# Crystals of space group Pmm2: Poisson's ratio, Debye temperature and estimated Vickers hardness

The table lists the Poisson's ratio, Debye temperature and estimated Vickers hardness of 13 crystals of space group Pmm2. All values were calculated with r2SCAN in VASP.

```
crystal	Poisson's ratio	elastic Debye temperature (K)	estimated Vickers hardness (GPa)
In4SbP2N	0.296	275	4.84
In4As3P	0.285	262	4.60
In4SbAsP2	0.285	257	4.43
In2SbAs	0.284	222	3.78
In4Sb3P	0.280	221	3.73
AlGaIn2Sb4	0.273	236	4.07
AlGaIn2Sb2As2	0.268	263	4.64
Al4Sb3P	0.256	337	5.47
Al4As3P	0.255	437	7.09
AlGaPN	0.255	586	11.30
Ga4Sb3P	0.233	300	5.85
Ga4As3P	0.228	374	7.67
SiGe	0.201	475	9.49
```

Of all entries, In4SbP2N shows the highest Poisson's ratio, 0.296. At the other end is SiGe, with 0.201. A higher Poisson's ratio usually goes with a lower estimated Vickers hardness in this table. Compare In4SbP2N and In4Sb3P. In4SbP2N has the higher Poisson's ratio, 0.296 against 0.280. Its estimated Vickers hardness, 4.84 GPa, is still higher than the 3.73 GPa of In4Sb3P. Group 1: the 7 crystals that contain indium, mean Poisson's ratio 0.282. Group 2: all others, mean Poisson's ratio 0.238. Poisson's ratio: 0.256 for Al4Sb3P, 0.255 for AlGaPN. Estimated Vickers hardness: 5.47 GPa and 11.30 GPa. Close in the first, clearly apart in the second. Al4As3P 0.255, Ga4As3P 0.228, In4As3P 0.285. Here one element moves down its group, but the Poisson's ratio neither rises nor falls all the way.